Calculations with PET-OMAD-S in UPET gave the outward shift of the neighbours and maximum shift of a host atom of the 16 point defects in crystals that contain scandium listed here.

```
crystal    crystal structure                                                                       defect  mean outward shift of neighbours (Å)  max. shift of a host atom (Å)
ScRh3B                 Pm-3m                                          Sc-on-Rh antisite, cell of 40 atoms                                  0.12                          0.162
ScInCu2O4              P-3m1  Sc-on-Cu antisite, −1% biaxial strain in the (0001) plane, cell of 32 atoms                                  0.11                          0.184
YSc4N5                  Immm                             Y-on-Sc antisite (site 1 of 2), cell of 30 atoms                                  0.07                          0.072
YScN2                     Cm                             Y-on-Sc antisite (site 1 of 3), cell of 36 atoms                                  0.06                          0.065
YSc2N3                 P-3m1                                           Y-on-Sc antisite, cell of 24 atoms                                  0.06                          0.059
LaScIr4                F-43m                                                 Sc vacancy, cell of 23 atoms                                  0.02                          0.350
ScTaB4                  Pmmm                                          Sc-on-Ta antisite, cell of 24 atoms                                  0.00                          0.005
ScZrAgS4                Imma                                                 Zr vacancy, cell of 27 atoms                                  0.00                          0.230
Sc5Ta5Ge6                 Pm                                   Sc vacancy (site 4 of 4), cell of 31 atoms                                 -0.01                          0.317
ScHf3Al12               P4mm                                   Al vacancy (site 1 of 8), cell of 31 atoms                                 -0.02                          0.077
LaScPd6               P4/mmm                                                 Sc vacancy, cell of 31 atoms                                 -0.04                          0.065
BaSc4Si3              P4/mmm                                                 Sc vacancy, cell of 31 atoms                                 -0.05                          0.202
ScCd3               P6_3/mmc                                                 Sc vacancy, cell of 23 atoms                                 -0.06                          0.100
ScAl3             Cu3Au type                                                 Sc vacancy, cell of 31 atoms                                 -0.06                          0.063
ScNbH2                  Pmmm                                          Nb-on-Sc antisite, cell of 32 atoms                                 -0.07                          0.071
ScAl2InN4               P2/m                                          Al-on-In antisite, cell of 32 atoms                                 -0.13                          0.151
```

Comparing maximum shift of a host atom with outward shift of the neighbours for these crystals gave no clear tendency in either direction.